Computed work function, density of states near the Fermi level and surface energy for films that contain titanium

The following 8 films that contain titanium are shown with work function, density of states near the Fermi level and surface energy. The calculations used PBEsol and were run in Quantum ESPRESSO.

| crystal | crystal structure | film | work function (eV) | DOS within 0.2 eV of the Fermi level (states/eV per atom) | surface energy (J/m²) |
|---|---|---|---|---|---|
| TiAlCoCu(110) | P4mm | 4.0 Å | 4.4 | 0.8 | 1.84 |
| TiNbSi4(100) | Pmma | 3.6 Å | 4.4 | 0.7 | 1.89 |
| TiPdGe(10-10) | P-62m | 7.6 Å | 4.4 | 0.8 | 1.84 |
| ZrTiSi4(010) | P-1 | 5.0 Å | 4.2 | 0.5 | 1.76 |
| TiTa2N3(001) | I4/mmm | 19.5 Å | 3.0 | 0.4 | 1.26 |
| TiMoC2(10-10) | R-3m | 4.4 Å | 4.4 | 0.6 | 3.77 |
| TiV2W(110) | Heusler | 8.7 Å | 4.7 | 1.6 | 2.59 |
| HfTiSi2(11-20) | R-3m | 3.8 Å | 4.5 | 1.2 | 2.17 |

In general, the higher the density of states near the Fermi level, the larger the work function. The work function ranges from 3.0 eV for TiTa2N3(001) to 4.7 eV for TiV2W(110).